### Calculated net spin moments per atom for crystals of three elements

This table gives calculated net spin moments per atom of 8 crystals of three elements. The calculations were done with HSEsol in the unnamed plane-wave code. Before these calculations, the structures were relaxed with PBE. Unlike the other values, the mean atomic mass comes directly from the formula.

```
crystal     structure  net moment per atom (μB)  mean atomic mass (u)
Be3CuO4          Amm2                     0.125                 19.32
CaFe2S4      I4_1/amd                     0.000                 40.00
FeNiCl4          Cmmm                     0.333                 42.72
NbRuO4           Cmmm                     0.178                 43.00
NiSbO3             R3                     0.000                 45.69
LaMnO3           R-3c                     0.800                 48.37
Nd2NiO4        I4/mmm                     1.143                 58.74
DyPtBi   half-Heusler                     1.658                188.85
```

In general, the net spin moment per atom increases with the mean atomic mass, though not in every case. NiSbO3 and FeNiCl4 go against this. NiSbO3 has the higher mean atomic mass (45.69 u against 42.72 u), yet its net spin moment per atom, 0.000 μB, is smaller than that of FeNiCl4, 0.333 μB.